Calculated ionisation energy, electron affinity and band gap for films with (111) faces

Let's start with the table. It holds the ionisation energy, electron affinity and band gap of 16 films with (111) faces, all computed with r2SCAN in VASP. Before any of this, the structures had already been relaxed with PBE.

```
crystal,crystal structure,film,ionisation energy (eV),electron affinity (eV),band gap (eV)
BaF2(111),fluorite,14.5 Å,7.6,0.7,6.853
Sr3H2F4(111),–,"10 Å, H at the surface",5.8,0.9,4.897
SrF2(111),–,"10 Å, F at the surface",8.1,1.0,7.085
CaF2(111),–,"13 Å, F at the surface",8.5,1.0,7.480
Ca2HF3(111),–,"13 Å, H at the surface",6.3,1.2,5.103
Ca2ClF3(111),–,"13 Å, Cl at the surface",9.0,3.0,6.008
Cs2TeCl6(111),Fm-3m,12.5 Å,6.3,3.3,3.059
Mg2Pb(111),antifluorite,4.0 Å,3.6,3.3,0.339
Si(111),diamond,"6.3 Å, H-capped",5.1,3.4,1.667
Rb2TeCl6(111),Fm-3m,18.3 Å,6.4,3.5,2.927
Sr3H4Cl2(111),–,"10 Å, Cl at the surface",6.7,4.3,2.444
YB6(111),Pm-3m,4.7 Å,4.6,4.4,0.220
Si3Br(111),–,"10 Å, H-capped, Br at the surface",5.6,4.5,1.136
Si3Cl(111),–,"10 Å, H-capped, Cl at the surface",6.0,4.8,1.189
Rb2SnBr6(111),Fm-3m,19.1 Å,6.7,4.9,1.817
Cs2SnI6(111),Fm-3m,13.9 Å,6.0,5.3,0.710
```

As a rough pattern, crystals with a higher ionisation energy also tend to have a larger band gap, though not every pair follows it. One pair that breaks the pattern is Rb2SnBr6(111) and Sr3H2F4(111). The ionisation energy of Rb2SnBr6(111) is 6.7 eV and that of Sr3H2F4(111) is 5.8 eV, yet the band gap of Rb2SnBr6(111), 1.817 eV, is smaller than the 4.897 eV of Sr3H2F4(111). The ionisation energy is highest for Ca2ClF3(111) (9.0 eV) and lowest for Mg2Pb(111) (3.6 eV).